The table below gives the formation energy, minimum optical phonon frequency and volume per atom of 9 crystals of space group P-6m2, calculated with PET-MAD-S 1.6 in UPET.

```
crystal    formation energy (eV/atom)  min. optical phonon at Γ (cm⁻¹)  volume per atom (Å³)
Sc2TaAsN4                     −1.1566                             −115                11.111
ZnSiN2                         0.3202                             −187                11.914
ScHfN2F                       −1.9201                             −123                13.042
InCu3PdBi                      0.0825                              −50                17.044
Al3Cd                          0.0989                               54                17.570
Be3AlBi2P                      0.2687                             −193                19.950
Ag6BiSb                        0.1606                              −47                21.847
Ba2Au2CS                      −0.3114                             −177                23.807
Cs4SnPCl3                     −1.3694                              −68                46.573
```

No clear trend links the formation energy to the minimum optical phonon frequency in the data shown. At 54 cm⁻¹, the minimum optical phonon frequency of Al3Cd is the highest in the set. At the other end is Be3AlBi2P, with −193 cm⁻¹.

Imaginary phonon frequencies are given here as negative values. A structure with one or more of them is not stable in this form.